# Density of states near the Fermi level, band gap and density in a set of crystals that contain chlorine

Below you'll find density of states near the Fermi level, band gap and density of 8 crystals that contain chlorine, as calculated with AM05 in VASP. Mean atomic mass in the table comes from the formula, not from the calculations.

| crystal | mean atomic mass (u) | DOS within 0.2 eV of the Fermi level (states/eV per atom) | band gap (eV) | density (g/cm³) |
|---|---|---|---|---|
| TiNbCl6 (Fm-3m) | 44.18 | 0.636 | 0.000 | 2.67 |
| Cs2MoCl6 (Fm-3m) | 63.83 | 0.754 | 0.000 | 3.29 |
| Cs2WCl6 (Fm-3m) | 73.60 | 1.429 | 0.000 | 3.86 |
| Sc3Ge2Cl (P-3m1) | 52.60 | 0.310 | 0.000 | 4.25 |
| NaHgCl2 (P4/mmm) | 73.62 | 0.243 | 0.000 | 4.86 |
| Cu2ClF (P4/mmm) | 45.38 | 0.167 | 0.000 | 5.53 |
| CdHgSbCl (P3m1) | 117.55 | 0.225 | 0.000 | 5.72 |
| CdHgAsCl (P3m1) | 105.84 | 0.164 | 0.000 | 5.82 |

- The highest density in the table belongs to CdHgAsCl at 5.82 g/cm³, and the lowest to TiNbCl6 at 2.67 g/cm³.
- There is a tendency for density of states near the Fermi level and density to move in opposite directions: where the density of states near the Fermi level is higher, the density is usually lower.
- Cs2WCl6 goes against this: its density of states near the Fermi level is higher than that of TiNbCl6 (1.429 states/eV per atom against 0.636 states/eV per atom), yet its density is higher, 3.86 g/cm³ against 2.67 g/cm³.
- The 3 crystals that contain mercury have a mean density of 5.47 g/cm³, the others one of 3.92 g/cm³.